**Density and minimum direct gap in crystals that contain germanium, calculated values**

Below are 8 crystals that contain germanium. The columns give their density and minimum direct gap. These values come from r2SCAN calculations in VASP.

```
crystal,density (g/cm³),minimum direct gap (eV)
Ge7Te6Se (R3),5.85,0.9
Si2GeCO8 (C2),3.18,5.4
HfTiGe2O6 (Amm2),5.96,2.7
Zr2SiGeO8 (Imm2),5.30,3.0
WGeO4 (P2/c),6.35,2.4
SiGe4 (C2/m),4.76,1.0
Zn2Ge2N3Cl3 (R3),4.80,1.7
Si7Ge (I-42m),2.74,0.9
```

WGeO4 has the highest density in the table, at 6.35 g/cm³. Si7Ge has the lowest, at 2.74 g/cm³. In this table, the minimum direct gap and the density show no clear relation. Consider the 4 crystals that contain silicon. On average their density is 4.00 g/cm³. The other crystals average 5.74 g/cm³. Calculations of this kind do not show whether all of these crystals can be made. Some exist only on paper.